Calculated surface energy, band gap, mean nearest-neighbour distance and work function of films that contain aluminium

Listed below are the surface energy, band gap, mean nearest-neighbour distance and work function of 11 films that contain aluminium, as calculated with r2SCAN in VASP.

```
crystal            crystal structure    film  surface energy (J/m²)  band gap (eV)  mean nearest-neighbour distance (Å)  work function (eV)
Al2In(11-20)               CdI2 type   4.5 Å                   0.63           0.00                               2.8925               4.265
SrAlSi(11-20)                  P-6m2  10.6 Å                   0.98           0.00                               2.7469               3.677
NaAlGe(100)                   P4/nmm   6.2 Å                   0.71           0.00                               2.7278               3.743
MgAl2AgAu2(11-20)              P-3m1   9.0 Å                   0.99           0.00                               2.6860               4.595
AlPt(110)                  CsCl type   8.6 Å                   1.06           0.00                               2.5794               4.785
Al3Ru2(001)                   I4/mmm  14.3 Å                   1.39           0.00                               2.5206               3.292
Al2Ru(100)                    I4/mmm   6.2 Å                   2.68           0.00                               2.5195               4.197
YAl3Ni(010)                     Pnma   6.0 Å                   1.60           0.00                               2.5054               4.024
AlP(10-10)                 NiAs type   9.3 Å                   1.18           0.00                               2.4794               5.885
Al4CuRu(11-20)                  R-3m   8.1 Å                   1.48           0.00                               2.4524               4.468
Al2Pd(311)              antifluorite   3.6 Å                   1.63           0.00                               2.4277               4.235
```

Values of the mean nearest-neighbour distance range from 2.4277 Å for Al2Pd(311) to 2.8925 Å for Al2In(11-20). An inverse relation between mean nearest-neighbour distance and surface energy is seen: the crystals with a larger mean nearest-neighbour distance mostly show a lower surface energy. One deviation is seen for Al2Ru(100) compared with Al4CuRu(11-20): the mean nearest-neighbour distance is larger for Al2Ru(100) (2.5195 Å) than for Al4CuRu(11-20) (2.4524 Å), whereas the surface energy of Al2Ru(100) (2.68 J/m²) is higher than that of Al4CuRu(11-20) (1.48 J/m²).